# Results for crystals that contain rhodium: product of resistivity and mean free path and phonon-limited resistivity at 300 K

Using the unnamed code and r2SCAN, we obtained the product of resistivity and mean free path and phonon-limited resistivity at 300 K of 9 crystals that contain rhodium, listed in the table that follows.

<table>
<tr><th>crystal</th><th>structure</th><th>resistivity × mean free path (×10⁻¹⁶ Ω m²)</th><th>resistivity from phonons at 300 K (μΩ cm)</th></tr>
<tr><td>Pt2Rh</td><td>I4/mmm</td><td>3.56</td><td>11</td></tr>
<tr><td>Rh2Ir</td><td>Immm</td><td>4.42</td><td>7</td></tr>
<tr><td>TiRh3</td><td>Cu3Au type</td><td>7.19</td><td>12</td></tr>
<tr><td>HfRh3</td><td>Cu3Au type</td><td>7.52</td><td>11</td></tr>
<tr><td>RhW</td><td>P4/mmm</td><td>7.83</td><td>7</td></tr>
<tr><td>Rh2P</td><td>antifluorite</td><td>9.69</td><td>4</td></tr>
<tr><td>Al3Rh2Ru</td><td>P4/mmm</td><td>15.52</td><td>5</td></tr>
<tr><td>SrRhGe3</td><td>I4mm</td><td>18.87</td><td>28</td></tr>
<tr><td>NbNi2Rh</td><td>P4/mmm</td><td>34.14</td><td>9</td></tr>
</table>

Looking at the phonon-limited resistivity at 300 K, the largest value belongs to SrRhGe3 (28 μΩ cm) and the smallest to Rh2P (4 μΩ cm). In this table, the product of resistivity and mean free path shows no clear dependence on the phonon-limited resistivity at 300 K.